## Crystals that contain sodium: density and mean nearest-neighbour distance

The table lists the density and mean nearest-neighbour distance of 8 crystals that contain sodium, calculated with PET-MAD-S 1.6 in UPET 0.3.1.

```
crystal,structure,density (g/cm³),mean nearest-neighbour distance (Å)
Th3Na,Cu3Au type,9.568,3.534
NaAuS,P6_3/mmc,6.741,2.683
NaLaZn2Cd2P4,Pm,4.954,2.603
NaYSe2,R-3m,4.380,2.910
NaHgCl3,cubic perovskite,3.819,2.834
NaInS2,I-42d,3.168,2.545
Na2MgF4,I4/mmm,2.798,2.009
NaLiH4N2,Fdd2,1.389,1.326
```

Among these crystals, the mean nearest-neighbour distance is largest for Th3Na and smallest for NaLiH4N2, at 3.534 Å and 1.326 Å respectively. The density generally follows the mean nearest-neighbour distance. A larger mean nearest-neighbour distance usually comes with a higher density, though not in every case. One counterexample is NaYSe2, whose mean nearest-neighbour distance of 2.910 Å is larger than that of NaAuS (2.683 Å), although its density, 4.380 g/cm³, is lower than the 6.741 g/cm³ of NaAuS.